### Table of volume per atom and density of states near the Fermi level for crystals that contain silver

For 10 crystals that contain silver, the volume per atom and density of states near the Fermi level were calculated with PBEsol using SIESTA, and the results are collected below. Keep in mind that the mean atomic mass comes straight from the formula, not from the calculations.

<table>
<tr><th>crystal</th><th>mean atomic mass (u)</th><th>volume per atom (Å³)</th><th>DOS within 0.2 eV of the Fermi level (states/eV per atom)</th></tr>
<tr><td>LiAg2Bi (Heusler)</td><td>108</td><td>19.597</td><td>0.16</td></tr>
<tr><td>Al2NiAg (Heusler)</td><td>55</td><td>13.817</td><td>0.24</td></tr>
<tr><td>InAg (Cmmm)</td><td>111</td><td>20.499</td><td>0.30</td></tr>
<tr><td>NbAlCuAg (P4mm)</td><td>73</td><td>14.958</td><td>0.30</td></tr>
<tr><td>InCu4Ag (P-6m2)</td><td>79</td><td>14.145</td><td>0.31</td></tr>
<tr><td>Ag2PdSn (P2_1/m)</td><td>110</td><td>17.421</td><td>0.35</td></tr>
<tr><td>InNi3AgBi (P3m1)</td><td>101</td><td>15.398</td><td>0.47</td></tr>
<tr><td>Cu4AgRh (Cm)</td><td>77</td><td>12.704</td><td>0.48</td></tr>
<tr><td>LuYAg6 (R-3m)</td><td>114</td><td>19.200</td><td>0.55</td></tr>
<tr><td>AgPd3 (Cmmm)</td><td>107</td><td>15.001</td><td>1.14</td></tr>
</table>

As a rule, the mean atomic mass and the volume per atom go up together here, though not in every case. It does not hold for InCu4Ag and NbAlCuAg. Here the crystal with the higher mean atomic mass, InCu4Ag (79 u against 73 u), is also the one whose volume per atom is smaller (14.145 Å³ against 14.958 Å³). Looking at the volume per atom, Cu4AgRh is at the low end of the table with 12.704 Å³ and InAg at the high end with 20.499 Å³. With a mean atomic mass of 108 u, LiAg2Bi is very close to AgPd3 at 107 u. In volume per atom, however, the two are well apart, at 19.597 Å³ and 15.001 Å³.